Young's modulus, mean nearest-neighbour distance and density computed for crystals that contain titanium

The table lists the Young's modulus, mean nearest-neighbour distance and density of 18 crystals that contain titanium, calculated with PBEsol in the unnamed code.

```
crystal             Young's modulus (GPa)  mean nearest-neighbour distance (Å)  density (g/cm³)
TiNb3 (P4/mmm)                      45.47                                 2.81            7.874
TiAl10W (P312)                     174.46                                 2.76            4.468
HfTiSi2Ge2 (F222)                  243.57                                 2.62            7.590
Ti2CoNi2Si4 (P3m1)                 190.83                                 2.35            5.213
TiTa3Al2C2 (P3m1)                  317.07                                 2.32            9.941
Ti4AlInC2 (P-6m2)                  267.87                                 2.31            5.243
TiNbB (P3m1)                       172.93                                 2.22            5.975
Ti2SiN (R3m)                       307.41                                 2.21            4.759
HfTi3CN3 (Pm-3m)                   494.94                                 2.16            7.775
Ti2VC3 (P-3m1)                     506.64                                 2.11            5.341
ZrTi2NbN4 (P4mm)                   425.28                                 2.10            6.767
Ti7NbN8 (C2/m)                     479.41                                 2.10            5.931
HfTi2MoN4 (P4mm)                   369.61                                 2.09            8.818
Ti3MoN4 (Pmmm)                     412.38                                 2.09            6.515
SrCaTi2O6 (P4/mmm)                 281.49                                 2.09            4.590
TiMoN (I-4m2)                      310.98                                 2.06            7.468
TiWO4 (Cmmm)                       294.33                                 1.97            7.637
TiVO4 (P-42_1m)                    271.56                                 1.89            4.515
```

In this table the density and the Young's modulus show no clear relation. Similar densities do not guarantee similar Young's moduli: TiNbB has 5.975 g/cm³ and 172.93 GPa, Ti7NbN8 has 5.931 g/cm³ and 479.41 GPa.